Calculated with PBE in VASP 6.6.1, the band gap, density, mean nearest-neighbour distance and formation energy of 8 crystals that contain oxygen are collected in the table below.

| crystal | band gap (eV) | density (g/cm³) | mean nearest-neighbour distance (Å) | formation energy (eV/atom) |
|---|---|---|---|---|
| SrLa2SnO6 (R32) | 1.6 | 5.291 | 2.173 | −2.563 |
| Cd2WGeO6 (R3) | 1.5 | 7.174 | 2.032 | −1.474 |
| CaZn2SnO4 (C2/m) | 1.1 | 5.518 | 2.194 | −1.533 |
| Cs3PtO2 (P4_2/mnm) | 0.0 | 5.725 | 2.491 | −0.928 |
| Ba2SrPbO (P4/mmm) | 0.0 | 6.014 | 2.927 | −1.371 |
| Sr2CrO4 (I4/mmm) | 0.0 | 5.235 | 2.105 | −2.537 |
| LiMnO2 (R3m) | 0.0 | 4.039 | 2.060 | −1.735 |
| SnPbSO2 (Amm2) | 0.0 | 7.344 | 2.314 | −0.874 |

SnPbSO2 has the highest formation energy, −0.874 eV/atom, while SrLa2SnO6 has the lowest, −2.563 eV/atom. The density and the formation energy mostly rise together across the table. SrLa2SnO6 and LiMnO2 run against this tendency: SrLa2SnO6 has the higher density (5.291 g/cm³ against 4.039 g/cm³), yet its formation energy is lower, −2.563 eV/atom against −1.735 eV/atom. Split by whether they contain strontium, the crystals differ in mean formation energy: −2.157 eV/atom for those 3, −1.309 eV/atom for the others. PBE typically overestimates volumes slightly. The densities are therefore slightly too low. Some of these crystals exist only on paper, and calculations of this kind do not show which can be made.